Table entries give the density, band gap and lattice parameter a for 9 crystals with the rock-salt structure that contain oxygen. These values come from r2SCAN calculations carried out in the unnamed plane-wave code. The mean atomic mass is not a calculated result. It follows directly from the chemical formula.

```
crystal  density (g/cm³)  mean atomic mass (u)  band gap (eV)   a (Å)
PbO                10.45                 111.6            0.0  5.2168
BaO                 5.98                  76.7            2.4  5.5440
SnO                 6.84                  67.4            0.0  5.0763
SrO                 5.01                  51.8            3.8  5.1599
GeO                 5.56                  44.3            0.0  4.7299
CuO                 7.20                  39.8            0.0  4.1869
CaO                 3.38                  28.0            4.2  4.7946
MgO                 3.60                  20.2            5.7  4.2044
BeO                 3.50                  12.5            9.5  3.6191
```

The series BeO 9.5 eV, MgO 5.7 eV, CaO 4.2 eV, SrO 3.8 eV, BaO 2.4 eV shows the band gap decreasing steadily as one element moves down its group. A higher density usually goes together with a smaller band gap in this table. The tendency does not hold for BaO and GeO. Of the two, BaO has the higher density, at 5.98 g/cm³ compared with 5.56 g/cm³. Its band gap, however, is larger: 2.4 eV compared with 0.0 eV.